This table gives 14 crystals of space group P-3m1 that contain aluminium with their formation energy, mean nearest-neighbour distance and density, calculated in UPET with PET-OMAD-S. Mean atomic mass is not a calculated result. It follows from the formula.

```
crystal   mean atomic mass (u)  formation energy (eV/atom)  mean nearest-neighbour distance (Å)  density (g/cm³)
AlIn2As3                    80                       −0.11                               2.7211            6.329
AlGa2Bi3                   132                        0.13                               2.9735            8.690
Al2Si                       27                        0.12                               2.7221            2.948
Al3Pt2                      94                       −0.98                               2.5130            9.865
AlIn2N3                     50                       −0.24                               2.1999            7.430
Al2CuPt                     78                       −0.45                               2.5369            8.138
YAl5N6                      26                       −1.31                               2.0782            4.604
SrAl2Si2                    40                       −0.30                               2.6428            2.967
Al2Ga                       41                        0.01                               2.8430            4.134
AlIn2P3                     58                       −0.12                               2.6221            5.143
Y2AlN3                      41                       −1.53                               2.2782            5.575
AlGa2N3                     35                       −0.57                               2.0732            6.381
Ti4Al2CN                    34                       −1.03                               2.2617            4.256
Li13Al5                     13                       −0.12                               2.6968            1.267
```

- Mean nearest-neighbour distance tends to be larger where formation energy is higher.
- AlGa2N3 and Y2AlN3 go against this: AlGa2N3 has the higher formation energy (−0.57 eV/atom against −1.53 eV/atom) but the smaller mean nearest-neighbour distance (2.0732 Å against 2.2782 Å).
- Likewise, AlIn2N3 has a higher formation energy than Al3Pt2 (−0.24 eV/atom vs. −0.98 eV/atom) but a smaller mean nearest-neighbour distance (2.1999 Å vs. 2.5130 Å).
- Mean formation energy: −0.94 eV/atom for the 5 crystals that contain nitrogen, −0.20 eV/atom for the others.
- In the series AlIn2N3 −0.24 eV/atom, AlIn2P3 −0.12 eV/atom, AlIn2As3 −0.11 eV/atom, one element moves down its group and formation energy increases at every step.